Results for films that contain titanium: electron affinity, band gap and ionisation energy

This table holds electron affinity, band gap and ionisation energy of 13 films that contain titanium, all worked out by calculation in VASP 6.6.1 with HSE06. Geometries come from an earlier relaxation with PBEsol.

| crystal | crystal structure | film | electron affinity (eV) | band gap (eV) | ionisation energy (eV) |
|---|---|---|---|---|---|
| CsRbTiF6(11-20) | P3m1 | 12.1 Å | 2.8 | 6.6 | 9.4 |
| TiSiO4(100) | Cmmm | 12.5 Å | 5.9 | 2.8 | 8.7 |
| HfTiO4(010) | Pc | 9.4 Å | 4.1 | 4.6 | 8.7 |
| TiO2(10-11) | P6_222 | 3.9 Å | 4.2 | 4.3 | 8.5 |
| TiGeO4(001) | P2_1/c | 4.9 Å | 4.1 | 4.2 | 8.3 |
| TiZnO3(0001) | R-3 | 9.2 Å | 2.7 | 4.9 | 7.6 |
| ZrTiO4(100) | – | 10 Å, O at the surface | 3.4 | 3.9 | 7.4 |
| TiSnS4(110) | Imma | 12.5 Å | 5.3 | 1.3 | 6.6 |
| Ti3Sn3Se2S10(110) | – | 8 Å, Se at the surface | 5.2 | 1.3 | 6.5 |
| MgTiIn2N4(11-20) | P-6m2 | 8.8 Å | 3.6 | 1.2 | 4.9 |
| TiSiC2(11-20) | R3m | 6.3 Å | 3.1 | 1.6 | 4.7 |
| BaTiSe3(11-20) | P3m1 | 9.0 Å | 2.9 | 1.5 | 4.4 |
| TiC(110) | zinc blende | 6.7 Å | 3.1 | 1.0 | 4.1 |

A higher ionisation energy tends to go with a larger band gap, though not in every case. Not every pair follows the tendency. TiSiO4(100) has a higher ionisation energy than TiZnO3(0001) (8.7 eV and 7.6 eV), but its band gap is smaller (2.8 eV and 4.9 eV). The same holds for TiSnS4(110) compared with TiSiC2(11-20). The ionisation energy of TiSnS4(110), 6.6 eV, is higher than the 4.7 eV of TiSiC2(11-20), yet its band gap, 1.3 eV, is smaller than 1.6 eV. At the top of the range in ionisation energy stands CsRbTiF6(11-20), with 9.4 eV. At the bottom stands TiC(110), with 4.1 eV.